## The isotopically pure lattice thermal conductivity at 300 K, elastic constant C44 and entropy at 298 K of crystals that contain oxygen

The calculations cover 8 crystals that contain oxygen. They were run with PBEsol in Quantum ESPRESSO. The table collects the resulting isotopically pure lattice thermal conductivity at 300 K, elastic constant C44 and entropy at 298 K.

| crystal | lattice thermal conductivity at 300 K, single isotopes (W/(m K)) | C44 (GPa) | entropy at 298 K (J/(K·mol of atoms)) |
|---|---|---|---|
| KTlO2 (R-3m) | 4.53 | 32.14 | 28.5 |
| KNbO3 (R3m) | 7.85 | 35.99 | 20.7 |
| NaInO2 (R-3m) | 9.81 | 44.13 | 22.0 |
| MgZnO2 (R-3m) | 10.69 | 69.15 | 18.6 |
| Li2O (antifluorite) | 20.36 | 58.66 | 12.3 |
| HfO2 (rutile) | 23.80 | 104.16 | 20.4 |
| GaCuO2 (P6_3/mmc) | 27.02 | 30.47 | 21.0 |
| NaNbO2 (P6_3/mmc) | 30.77 | 51.04 | 17.0 |

Look at the elastic constant C44 and the entropy at 298 K side by side. Where the elastic constant C44 is higher, the entropy at 298 K is mostly lower. An exception appears with HfO2 and Li2O. Of the two, HfO2 has the higher elastic constant C44: 104.16 GPa versus 58.66 GPa. Its entropy at 298 K, however, is higher: 20.4 J/(K·mol of atoms) versus 12.3 J/(K·mol of atoms). HfO2 has the highest elastic constant C44 here, 104.16 GPa. GaCuO2 has the lowest, 30.47 GPa.